This page collects calculated values of Poisson's ratio, effective electron mass, minimum direct gap and density for 11 crystals that contain tantalum. All calculations were carried out in Quantum ESPRESSO 7.5 with PBEsol.

| crystal | Poisson's ratio | electron mass (mₑ) | minimum direct gap (eV) | density (g/cm³) |
|---|---|---|---|---|
| BaTaSbO6 (F-43m) | 0.245 | 0.4 | 2.6 | 7.1 |
| KTaO3 (cubic perovskite) | 0.237 | 0.4 | 2.8 | 7.0 |
| KNaTaNbO6 (Pmmm) | 0.256 | 0.4 | 1.9 | 5.8 |
| LiTaTe2 (P6_3/mmc) | 0.236 | 0.4 | 1.0 | 8.3 |
| TaNbN2 (Imm2) | 0.202 | 0.5 | 0.6 | 11.8 |
| YTaO4 (I4_1/amd) | 0.359 | 0.6 | 4.4 | 6.4 |
| LiTa2AgO6 (R32) | 0.312 | 0.6 | 2.0 | 8.4 |
| Ta2S5 (Pmmn) | 0.306 | 0.8 | 1.0 | 4.7 |
| TaNbIn2O8 (P2) | 0.328 | 1.2 | 3.6 | 7.3 |
| CaTa2O6 (P-31m) | 0.296 | 1.3 | 4.2 | 7.0 |
| NaTaO2 (P6_3/mmc) | 0.222 | 3.1 | 1.4 | 9.0 |

The highest Poisson's ratio in the table belongs to YTaO4 (0.359), and the lowest to TaNbN2 (0.202). There is a general tendency for the minimum direct gap to increase along with the Poisson's ratio, with some departures from it.

One departure concerns Ta2S5 and KTaO3. The Poisson's ratio is 0.306 for Ta2S5 and 0.237 for KTaO3, while the minimum direct gap is 1.0 eV and 2.8 eV respectively, so the minimum direct gap of Ta2S5 is smaller despite the higher Poisson's ratio. For KTaO3 the Poisson's ratio is 0.237 and the minimum direct gap 2.8 eV. For LiTaTe2 the values are 0.236 and 1.0 eV, so only the minimum direct gap differs appreciably. Calculations of this type leave open whether all of these crystals can be made, and a number of them exist only on paper.